Mean nearest-neighbour distance and density across crystals of space group C2

Let's look at 9 crystals of space group C2. We use UPET with PET-OMat-S to calculate their mean nearest-neighbour distance and density, and the table sums them up. The formula alone fixes the mean atomic mass, so that column needs no calculation.

```
crystal,mean nearest-neighbour distance (Å),mean atomic mass (u),density (g/cm³)
Cd4Sb6ICl,2.808,112,5.4
HfTiSi2Ge2,2.639,71,7.3
VCo2Ni2Mo,2.518,64,9.0
Cd4P6ICl,2.452,66,4.6
Al3Ga2P5,2.383,38,3.0
Si4Ge,2.377,37,2.9
TaNb3N4,2.235,64,9.7
HfSiO4,1.757,45,3.8
Mg3ZnC4N8,1.435,19,2.2
```

The mean nearest-neighbour distance runs from 1.435 Å for Mg3ZnC4N8 up to 2.808 Å for Cd4Sb6ICl. The table shows a clear tendency. Crystals whose mean atomic mass is higher mostly have a mean nearest-neighbour distance that is larger too. One exception shows up with TaNb3N4 and Al3Ga2P5: TaNb3N4 has the higher mean atomic mass (64 u against 38 u), and still its mean nearest-neighbour distance is smaller, 2.235 Å against 2.383 Å. Now look at HfSiO4 and Si4Ge, which give another exception. The mean atomic mass of HfSiO4 is higher (45 u versus 37 u), but its mean nearest-neighbour distance comes out smaller than that of Si4Ge (1.757 Å versus 2.377 Å).